Crystals that contain sulfur: effective hole mass and band gap

Below you will find 6 crystals that contain sulfur, each with its effective hole mass and band gap as calculated in GPAW with PBE+D3. For the crystal structures, a relaxation with another method, r2SCAN+D3(BJ), was done first.

```
crystal,hole mass (mₑ),band gap (eV)
Al6Te2Se3S (Cm),0.50,1.19
Al8Te3Se3S2 (Pm),0.33,0.96
Ga6Te2Se3S (Cm),0.30,0.83
Ga8Te3Se3S2 (Pm),0.30,0.70
GaInSeS (R3m),0.28,0.88
In6Te2Se3S (Cm),0.18,0.46
```

Of the crystals in the table, Al6Te2Se3S has the largest band gap (1.19 eV) and In6Te2Se3S the smallest band gap (0.46 eV). As a rough guide, the crystals whose band gap is larger are mostly also the ones whose effective hole mass is larger. Compare GaInSeS with Ga8Te3Se3S2: the band gap is 0.88 eV for GaInSeS and 0.70 eV for Ga8Te3Se3S2, so GaInSeS has the larger band gap. Even so, its effective hole mass of 0.28 mₑ is smaller than the 0.30 mₑ of Ga8Te3Se3S2. Take Al6Te2Se3S 1.19 eV, Ga6Te2Se3S 0.83 eV, In6Te2Se3S 0.46 eV. Only one element is replaced each time, by the next one down the same group, and the band gap goes down at each step.

Whether all of these crystals can be made is not something these calculations show. Some of them exist only on paper.